This table reports calculated effective hole mass and shear modulus for 9 crystals that contain hydrogen. The calculations were made with PBEsol in VASP.

```
crystal,structure,hole mass (mₑ),shear modulus (GPa)
Mg4H3F5,Imm2,1.5,42.7
Ba2SrAl3Si3H3,R3,1.2,41.6
KH,rock salt,1.1,11.2
CsK3H4,Pm-3m,0.8,9.5
Cs3RbH4,Pm-3m,0.6,7.8
AlGaH6,Imma,0.5,30.0
CsH,CsCl type,0.4,11.6
SrGaGeH,P3m1,0.2,42.5
Ca3Ga3Ge2SnH3,R3,0.2,39.1
```

Among these crystals, the shear modulus reaches its maximum of 42.7 GPa for Mg4H3F5 and its minimum of 7.8 GPa for Cs3RbH4. No clear trend links the effective hole masses in the table to the shear moduli. Of the crystals in the table, 3 contain caesium. Their mean shear modulus is 9.6 GPa, compared with 34.5 GPa for the remaining ones.